For 10 crystals of space group P1, the formation energy, band gap and volume per atom were calculated in the unnamed code with PBE, and the table collects the results. The mean atomic mass was not a calculated result but followed from the formula. With PBE, calculated band gaps tend to come out smaller than measured values. Compared with measurements, PBE usually gives slightly larger volumes and therefore slightly lower densities.

```
crystal         formation energy (eV/atom)  band gap (eV)  mean atomic mass (u)  volume per atom (Å³)
ScAlGa6O12                          -2.133            2.5                 34.11                 11.09
AlInSiGeO7                          -2.202            2.8                 32.23                 11.50
Co2Ni2SiGe3                         -0.328            0.0                 60.15                 13.09
TiVP4O14                            -2.328            0.2                 22.33                 13.36
Sn4S7O                              -0.320            0.0                 59.60                 21.66
Na3LiFe4S8                          -0.719            0.6                 34.74                 22.29
AlGaIn2Se4S2                        -0.556            0.0                 70.63                 22.90
AlIn5SbAs3N2                        -0.041            0.0                 81.30                 24.12
ZnCd8Hg3Se10S2                      -0.526            0.2                100.84                 28.76
In7Sb3As3P                          -0.174            0.0                101.77                 31.89
```

As a tendency, crystals with a larger volume per atom also showed a higher mean atomic mass. A counterexample was TiVP4O14 compared with ScAlGa6O12. Its volume per atom of 13.36 Å³ exceeded the 11.09 Å³ of ScAlGa6O12, but its mean atomic mass of 22.33 u was lower than the 34.11 u of ScAlGa6O12. For the crystals that contain oxygen, 4 in all, the mean volume per atom came to 14.40 Å³. The others averaged 23.84 Å³.